Using MS2 in GPAW, we calculated the minimum direct gap, density and volume per atom of 14 crystals of three elements, and the results are listed below. The column for mean atomic mass is taken from the formula of each crystal, not from the calculations.

```
crystal         structure  minimum direct gap (eV)  mean atomic mass (u)  density (g/cm³)  volume per atom (Å³)
CdPbS2              P-4m2                     1.53                 95.93             5.31                30.002
Cd2TeS               P3m1                     0.38                 96.12             5.40                29.544
MgHgS2              P-4m2                     1.48                 72.25             4.94                24.290
CdSiAs2             I-42d                     1.19                 72.58             5.08                23.717
Al2AsP              P-4m2                     1.83                 39.96             3.06                21.698
Ca3GeO              Pm-3m                     0.25                 41.77             3.30                21.031
ScRhTe       half-Heusler                     0.56                 91.82             7.50                20.325
Ag3Cl2F            I4/mmm                     2.10                 68.92             5.95                19.243
GaBAs2              P-4m2                     0.99                 57.59             5.33                17.947
TiPdGe       half-Heusler                     1.59                 75.64             7.35                17.085
GaInN2               P3m1                     0.27                 53.14             6.48                13.625
BaTiO3   cubic perovskite                     2.28                 46.64             6.05                12.802
GaAlN2              P-4m2                     2.88                 31.18             4.65                11.135
LiBC             P6_3/mmc                     1.51                  9.92             2.16                 7.613
```

At the top end of the volume per atom range sits CdPbS2 with 30.002 Å³, and at the bottom end sits LiBC with 7.613 Å³. Crystals with a higher mean atomic mass tend to have a larger volume per atom as well, though there are exceptions. Counterexample: TiPdGe, mean atomic mass 75.64 u, volume per atom 17.085 Å³, against Al2AsP, mean atomic mass 39.96 u, volume per atom 21.698 Å³. The mean atomic mass is higher for TiPdGe, the volume per atom smaller. Likewise, the mean atomic mass of ScRhTe (91.82 u) is higher than that of MgHgS2 (72.25 u), yet the volume per atom of ScRhTe is smaller, at 20.325 Å³ against 24.290 Å³. Splitting the table, the 3 entries that contain sulfur come out at a mean volume per atom of 27.945 Å³, compared with 16.929 Å³ for the remainder.